# Data for crystals that contain titanium: volume per atom and maximum zone-centre phonon frequency without LO shift

The table below lists the volume per atom and maximum zone-centre phonon frequency without LO shift of 13 crystals that contain titanium, as I calculated them with PET-OMat-S in UPET.

```
crystal,structure,volume per atom (Å³),"max. phonon at Γ, no LO shift (cm⁻¹)"
HfTi2RuO8,P422,10.1,694.05
PbTiO3,P6_3/mmc,12.9,803.91
HfTi2SnO8,P2,13.0,775.58
SrZrTiPbO6,F-43m,13.4,805.32
SrTiIn2O6,R32,13.9,668.93
Ti2Al3RhRu4,P4mm,14.0,360.62
Ti3FeSi4,R3,14.2,449.33
TiPdSi2,Pmn2_1,14.5,373.04
ZrTi3Si4,Pmm2,15.7,386.14
Hf2Ti3Nb3Si8,Pmm2,16.1,390.62
TiTaNb2Ir8,R3m,16.3,277.30
TiAlInP3,P3m1,23.0,392.86
TiBi,NiAs type,24.3,207.32
```

Where the volume per atom is larger, the maximum zone-centre phonon frequency without LO shift tends to be lower. One deviation concerns TiAlInP3 and Ti2Al3RhRu4: with 23.0 Å³ against 14.0 Å³, TiAlInP3 has the larger volume per atom, yet its maximum zone-centre phonon frequency without LO shift, 392.86 cm⁻¹, is higher than the 360.62 cm⁻¹ of Ti2Al3RhRu4. For the crystals that contain oxygen, 5 in all, the volume per atom averages 12.7 Å³, while the others average 17.3 Å³.